## The calculated electron affinity and minimum direct gap of a set of sheets that contain chlorine

The table brings together 6 sheets that contain chlorine and their electron affinity and minimum direct gap, every figure the result of a calculation with r2SCAN+D3(BJ), run in VASP. The crystal structures had already been relaxed with PBE+D3(BJ) before these calculations were made.

```
crystal	form	electron affinity (eV)	minimum direct gap (eV)
CdHgCl4	2 layers	5.0	3.0
LiBiCl4	2 layers	4.5	3.5
CdCl2	3 layers	4.1	4.3
ZnCdCl4	single layer	3.4	4.8
Mg2ZnCl6	2 layers	2.7	5.7
MgCl2	3 layers	1.8	6.7
```

For electron affinity, CdHgCl4 sits at the upper end of the table with 5.0 eV and MgCl2 at the lower end with 1.8 eV. Here the minimum direct gap and the electron affinity rank the crystals in exactly opposite orders, from first to last. A mean electron affinity of 4.2 eV for the 3 crystals that contain cadmium compares with 3.0 eV for all the others.